Films that contain niobium and their mean nearest-neighbour distance, work function and density of states near the Fermi level

The mean nearest-neighbour distance, work function and density of states near the Fermi level shown here for 10 films that contain niobium were not measured but calculated, with PBE as implemented in VASP.

```
crystal         crystal structure                    film  mean nearest-neighbour distance (Å)  work function (eV)  DOS within 0.2 eV of the Fermi level (states/eV per atom)
TaNb2N3(10-10)                  –  8 Å, Ta at the surface                               2.1485               3.964                                                       0.47
NbVP2(010)                   Imm2                   4.9 Å                               2.3914               4.583                                                       0.97
NbMo2(100)                   Fmmm                   6.4 Å                               2.6145               3.777                                                       1.42
NbW2(100)                  I4/mmm                   4.8 Å                               2.6516               3.777                                                       1.59
TiNbAl6(010)                 C2/m                   3.8 Å                               2.6652               4.197                                                       0.93
NbMo(100)                       –  8 Å, Mo at the surface                               2.6852               3.732                                                       1.12
NbWMo(010)                      –  9 Å, Mo at the surface                               2.7243               4.524                                                       0.86
TaNbMo2(010)                    –  9 Å, Nb at the surface                               2.7341               4.522                                                       0.84
TaNbW2(010)                     –  9 Å, Nb at the surface                               2.7395               4.644                                                       0.79
Ti2Nb(11-20)                    –  9 Å, Nb at the surface                               2.7707               3.713                                                       1.63
```

In most cases, a larger work function was accompanied by a lower density of states near the Fermi level. A comparison of NbVP2(010) and TaNb2N3(10-10) gave a contrary result: NbVP2(010) had a larger work function (4.583 eV, against 3.964 eV for TaNb2N3(10-10)), but its density of states near the Fermi level was higher (0.97 states/eV per atom, against 0.47 states/eV per atom). Among these crystals, Ti2Nb(11-20) had the smallest work function (3.713 eV) and TaNbW2(010) the largest (4.644 eV).